Calculated formation energy and density of states near the Fermi level for 10 crystals that contain nickel are tabulated here. Method: PBEsol, program: Quantum ESPRESSO 7.5. The mean atomic mass is not a calculated result. It follows from the formula.

| crystal | structure | formation energy (eV/atom) | DOS within 0.2 eV of the Fermi level (states/eV per atom) | mean atomic mass (u) |
|---|---|---|---|---|
| NiPt5Si3 | Amm2 | −0.65 | 0.22 | 124.3 |
| MnNi2Pd2Pt3 | Cmmm | −0.10 | 1.36 | 121.3 |
| Ni2PdPt3Si3 | Amm2 | −0.62 | 0.23 | 99.3 |
| NiPtSiGe | P4mm | −0.42 | 0.27 | 88.6 |
| Fe2NiRu | R-3m | 0.13 | 1.13 | 67.9 |
| Fe2CoNi4Pd | Pmmm | −0.06 | 0.62 | 64.0 |
| FeNi | WC type | 0.01 | 0.86 | 57.3 |
| NiSi2P3 | Imm2 | −0.30 | 0.23 | 34.6 |
| CrCo2NiB4 | Pm | −0.40 | 0.55 | 34.0 |
| Al6Ni | R-3m | −0.13 | 0.39 | 31.5 |

Crystals with a higher density of states near the Fermi level mostly have a higher formation energy. The comparison between MnNi2Pd2Pt3 and FeNi breaks the pattern. The density of states near the Fermi level is 1.36 states/eV per atom for MnNi2Pd2Pt3 and 0.86 states/eV per atom for FeNi, but the formation energy of MnNi2Pd2Pt3, −0.10 eV/atom, is lower than the 0.01 eV/atom found for FeNi.